For 9 crystals of four elements I calculated the maximum zone-centre phonon frequency without LO shift and mean nearest-neighbour distance with PET-OMat-S, using UPET. The results are in the table below.

```
crystal     structure  max. phonon at Γ, no LO shift (cm⁻¹)  mean nearest-neighbour distance (Å)
K6SbPTe8         Amm2                                 336.9                               2.9562
Ti3Al6Ni2W       P2/m                                 374.6                               2.5664
Mg5ZnSe5S          Pm                                 335.7                               2.5294
Ga2In2BiP3         Cm                                 326.7                               2.4944
InRe6GeC2      P4/mmm                                 812.2                               2.2254
Ca2TaSbO6        I4/m                                 763.3                               2.1182
Y2MnFeO6        Fm-3m                                 731.4                               2.0604
WSiGe2O8         Cmm2                                 849.2                               1.8658
MgW2P2O10          P1                                1082.3                               1.6786
```

Of all entries, MgW2P2O10 has the highest maximum zone-centre phonon frequency without LO shift, at 1082.3 cm⁻¹, and Ga2In2BiP3 has the lowest, at 326.7 cm⁻¹. As a rule, the higher the maximum zone-centre phonon frequency without LO shift, the smaller the mean nearest-neighbour distance, although the trend is not strict. K6SbPTe8 does not fit the trend. Compared with Ga2In2BiP3, its maximum zone-centre phonon frequency without LO shift is higher (336.9 cm⁻¹ against 326.7 cm⁻¹), while its mean nearest-neighbour distance is larger (2.9562 Å against 2.4944 Å). These calculations say nothing about whether every crystal listed here can actually be made, and some are known only on paper.